Table of degree of spin polarisation near the Fermi level and formation energy for crystals that contain vanadium

VASP was used with PBE+D3(BJ) to calculate degree of spin polarisation near the Fermi level and formation energy. The calculations cover 10 crystals that contain vanadium. The table below gives the results. The mean atomic mass is fixed by the composition. The calculations play no part in it. Some of the crystals listed exist only on paper. These calculations cannot show whether all of them can be made.

```
crystal,structure,degree of spin polarisation (%),mean atomic mass (u),formation energy (eV/atom)
VSnSe3S,P3m1,72,73.1,-0.4920
VWSe2N2,P4/mmm,27,70.1,-0.3882
NbVTe4,P-6m2,16,109.0,-0.3545
Ti2VTe3Se3,P3m1,17,85.2,-0.7654
VBiTe4,P2/m,34,128.4,-0.1416
HfTiVTe6,P3m1,35,115.9,-0.5879
VSn2Se2S4,P3m1,80,63.8,-0.5310
VSnTe4,P2/m,27,113.3,-0.1900
NbVSe4,P2/m,10,76.6,-0.7503
VAlTe4,P2/m,31,98.1,-0.2362
```

In this table, the degree of spin polarisation near the Fermi level and the formation energy show no clear relation.